# Computed values for crystals of space group Imma: volume per atom and maximum zone-centre phonon frequency without LO shift

The table below covers 12 crystals of space group Imma. For each one it gives the volume per atom and maximum zone-centre phonon frequency without LO shift as I computed them with SevenNet-0 in SevenNet.

<table>
<tr><th>crystal</th><th>volume per atom (Å³)</th><th>max. phonon at Γ, no LO shift (cm⁻¹)</th></tr>
<tr><td>SrPtRu</td><td>19.91</td><td>199</td></tr>
<tr><td>ZrHfMn</td><td>18.46</td><td>231</td></tr>
<tr><td>ZrVMn</td><td>15.47</td><td>256</td></tr>
<tr><td>HfNiMo</td><td>16.08</td><td>274</td></tr>
<tr><td>PdSnS2</td><td>22.56</td><td>332</td></tr>
<tr><td>WMoSi4</td><td>13.66</td><td>359</td></tr>
<tr><td>ZnCdSnO4</td><td>13.39</td><td>564</td></tr>
<tr><td>ZnCdGeO4</td><td>12.24</td><td>595</td></tr>
<tr><td>AlInO3</td><td>10.33</td><td>677</td></tr>
<tr><td>ZnCdSiO4</td><td>11.41</td><td>708</td></tr>
<tr><td>BaZrTi2O7</td><td>12.72</td><td>883</td></tr>
<tr><td>BaHfTi2O7</td><td>12.61</td><td>934</td></tr>
</table>

PdSnS2 has the largest volume per atom in the table at 22.56 Å³, and AlInO3 has the smallest volume per atom at 10.33 Å³. In general, the maximum zone-centre phonon frequency without LO shift goes down as the volume per atom goes up. Where the volume per atom is larger, the maximum zone-centre phonon frequency without LO shift tends to be lower. I'd point to BaHfTi2O7 and AlInO3 as one exception. The volume per atom is 12.61 Å³ for BaHfTi2O7 and 10.33 Å³ for AlInO3, while the maximum zone-centre phonon frequency without LO shift is 934 cm⁻¹ for BaHfTi2O7 and 677 cm⁻¹ for AlInO3, so the maximum zone-centre phonon frequency without LO shift of BaHfTi2O7 is higher despite its larger volume per atom.